## Table of density of states near the Fermi level, maximum shift of a host atom and defect formation energy for carbon interstitials

The table below lists the density of states near the Fermi level, maximum shift of a host atom and defect formation energy of 12 carbon interstitials, calculated with PBEsol in VASP.

```
crystal  crystal structure                            defect  DOS within 0.4 eV of the Fermi level (states/eV per atom)  max. shift of a host atom (Å)  defect formation energy (eV)
HfN              rock salt  C interstitial, cell of 33 atoms                                                      0.270                            1.4                          4.38
TaNbCN                 R3m  C interstitial, cell of 29 atoms                                                      0.317                            1.1                          4.39
Al2Pt         antifluorite  C interstitial, cell of 25 atoms                                                      0.320                            1.0                          2.94
NiSi                  Pmmn  C interstitial, cell of 33 atoms                                                      0.311                            0.6                          3.65
MgTl             CsCl type  C interstitial, cell of 33 atoms                                                      0.393                            0.5                          2.77
AlMo3                Pm-3n  C interstitial, cell of 33 atoms                                                      0.462                            0.4                          2.64
TaSi2               P6_422  C interstitial, cell of 28 atoms                                                      0.290                            0.3                          3.55
Al2Ni               I4/mmm  C interstitial, cell of 28 atoms                                                      0.334                            0.2                          3.43
TaC              NiAs type  C interstitial, cell of 37 atoms                                                      0.404                            0.2                          2.92
TiAl4Ni               Amm2  C interstitial, cell of 37 atoms                                                      0.466                            0.1                          0.50
Re2C              P6_3/mmc  C interstitial, cell of 25 atoms                                                      0.314                            0.1                          3.28
Y                      hcp  C interstitial, cell of 37 atoms                                                      1.604                            0.1                         -0.53
```

Of all entries, the C interstitial in HfN has the lowest density of states near the Fermi level at 0.270 states/eV per atom, and the C interstitial in Y the highest at 1.604 states/eV per atom. In general, the defect formation energy tends to be lower where the density of states near the Fermi level is higher, though not in every case. The C interstitial in TaNbCN goes against this trend. Its density of states near the Fermi level is higher than that of the C interstitial in TaSi2, 0.317 states/eV per atom against 0.290 states/eV per atom. Yet its defect formation energy is higher, 4.39 eV against 3.55 eV.

These are neutral defects, and the energies assume that atoms are exchanged with the pure elements.